The density of states near the Fermi level and defect formation energy given here for 8 carbon vacancies came from r2SCAN calculations run in GPAW 26.7.0.

```
crystal      crystal structure                                               defect  DOS within 0.4 eV of the Fermi level (states/eV per atom)  defect formation energy (eV)
Si5Ge4Sn3C4               P3m1            C vacancy (site 1 of 4), cell of 47 atoms                                                       0.21                         0.582
ZrTa2C3                 I4/mmm  C vacancy (next to 2 Ta and 4 Zr), cell of 29 atoms                                                       0.28                         0.792
ZrHfAl4C5                  R3m            C vacancy (site 1 of 5), cell of 32 atoms                                                       0.12                         1.328
Zr2TaC3                  P-3m1  C vacancy (next to 3 Ta and 3 Zr), cell of 23 atoms                                                       0.24                         1.423
Zr3CN                      R3c                          C vacancy, cell of 29 atoms                                                       0.62                         1.764
W5Mo2C7                     Cm            C vacancy (site 6 of 7), cell of 41 atoms                                                       0.18                         2.355
V2AlC                 P6_3/mmc                          C vacancy, cell of 31 atoms                                                       0.58                         2.504
YB2C2                   P4/mbm                          C vacancy, cell of 39 atoms                                                       0.17                         3.584
```

Of all entries, the C vacancy in Zr3CN had the highest density of states near the Fermi level, at 0.62 states/eV per atom, and the C vacancy in ZrHfAl4C5 the lowest, at 0.12 states/eV per atom. Knowing the density of states near the Fermi level of a crystal here gave no clear indication of its defect formation energy. Each defect was neutral, and its energy was referenced to the pure elements with which atoms were exchanged.